### The electron affinity and band gap of films that contain silicon

The table lists the electron affinity and band gap of 9 films that contain silicon, calculated with WC in GPAW. A relaxation with PBEsol preceded these calculations and supplied the crystal structures.

```
crystal          crystal structure                    film  electron affinity (eV)  band gap (eV)
SrAl2Si2(11-20)              P-3m1                   8.4 Å                    3.24           0.40
Si5Sn(010)                    Imm2        17.8 Å, H-capped                    3.68           0.50
Si2Sn(100)                I4_1/amd         6.1 Å, H-capped                    3.67           0.82
SiSn(100)                     Ama2         8.4 Å, H-capped                    3.45           1.06
SiGe(110)              zinc blende         9.8 Å, H-capped                    3.32           1.09
Si6SO11(10-11)                   –  14 Å, S at the surface                    5.03           1.14
Si2GeN4(010)                P2_1/m                   5.9 Å                    4.42           1.64
SiGeN2O(100)                  P2_1                   9.6 Å                    3.72           2.96
SiO2(0001)                  P3_221                   9.1 Å                    4.61           3.78
```

Si6SO11(10-11) shows the largest electron affinity in the table (5.03 eV), while SrAl2Si2(11-20) shows the smallest electron affinity (3.24 eV). Where the electron affinity is larger, the band gap is usually larger too. Si5Sn(010) has a larger electron affinity than SiGe(110) (3.68 eV against 3.32 eV), yet its band gap is smaller, at 0.50 eV against 1.09 eV. Although their electron affinity is almost equal (3.67 eV for Si2Sn(100), 3.72 eV for SiGeN2O(100)), the two crystals differ markedly in band gap, with 0.82 eV and 2.96 eV. The 3 crystals that contain oxygen have a mean electron affinity of 4.45 eV. For the others, the mean is 3.63 eV.